For 10 films with (11-20) faces, the following table gives the electron affinity, ionisation energy and band gap as calculated with HISS in the unnamed code. The atomic positions and cell shapes were relaxed in advance, using r2SCAN.

| crystal | crystal structure | film | electron affinity (eV) | ionisation energy (eV) | band gap (eV) |
|---|---|---|---|---|---|
| GaInF6(11-20) | R-3 | 10.3 Å | 5.4 | 12.246 | 6.831 |
| MnNiF6(11-20) | R-3 | 4.9 Å | 7.7 | 10.897 | 3.240 |
| CuSiAsS(11-20) | R3m | 3.8 Å | 3.8 | 6.102 | 2.279 |
| Al3GaP2N2(11-20) | P3m1 | 7.0 Å | 3.3 | 6.064 | 2.789 |
| Al3InBAs5(11-20) | R3m | 7.9 Å | 3.9 | 5.777 | 1.839 |
| MgZn2N2(11-20) | P-3m1 | 5.0 Å | 4.2 | 5.532 | 1.322 |
| Ca2SF2(11-20) | P-3m1 | 9.7 Å | 1.2 | 5.495 | 4.296 |
| Ga4BSb2As3(11-20) | R3m | 8.0 Å | 4.0 | 5.311 | 1.329 |
| PbTe(11-20) | NiAs type | 13.5 Å | 3.8 | 4.859 | 1.047 |
| ZnMoN2(11-20) | P6_3/mmc | 5.8 Å | 3.3 | 4.431 | 1.081 |

The ionisation energy and the band gap mostly go up together in this table: a higher ionisation energy usually comes with a larger band gap. Not every crystal fits, though. CuSiAsS(11-20) has a higher ionisation energy than Ca2SF2(11-20) (6.102 eV against 5.495 eV), yet a smaller band gap (2.279 eV against 4.296 eV). No crystal here goes above the band gap of GaInF6(11-20), which is 6.831 eV, or below that of PbTe(11-20), which is 1.047 eV. If we split the table, the 3 crystals that contain fluorine come to a mean band gap of 4.789 eV, against 1.669 eV for all others.